Listed below are 11 crystals of the NiAs type together with their densities of states near the Fermi level, as calculated with PBEsol in Quantum ESPRESSO. All structures were first relaxed with PBE and then used as they were. The mean atomic mass is not a result of the calculations. It follows directly from the chemical formula.

| crystal | mean atomic mass (u) | DOS within 0.2 eV of the Fermi level (states/eV per atom) |
|---|---|---|
| TaAs | 127.94 | 0.3 |
| CoIr | 125.58 | 1.4 |
| PdSb | 114.09 | 0.5 |
| SiSn | 73.40 | 0.5 |
| CoAs | 66.93 | 0.7 |
| CrSe | 65.48 | 0.6 |
| TiAs | 61.39 | 0.8 |
| CoCu | 61.24 | 1.0 |
| ZrN | 52.62 | 0.4 |
| SiGe | 50.36 | 0.4 |
| NiSi | 43.39 | 0.4 |

In this set, no crystal exceeds CoIr in density of states near the Fermi level (1.4 states/eV per atom), and none falls below TaAs (0.3 states/eV per atom). No clear connection between the density of states near the Fermi level and the mean atomic mass emerges from these data. For the 3 crystals that contain cobalt, the density of states near the Fermi level averages 1.0 states/eV per atom. The other crystals in the table average 0.5 states/eV per atom.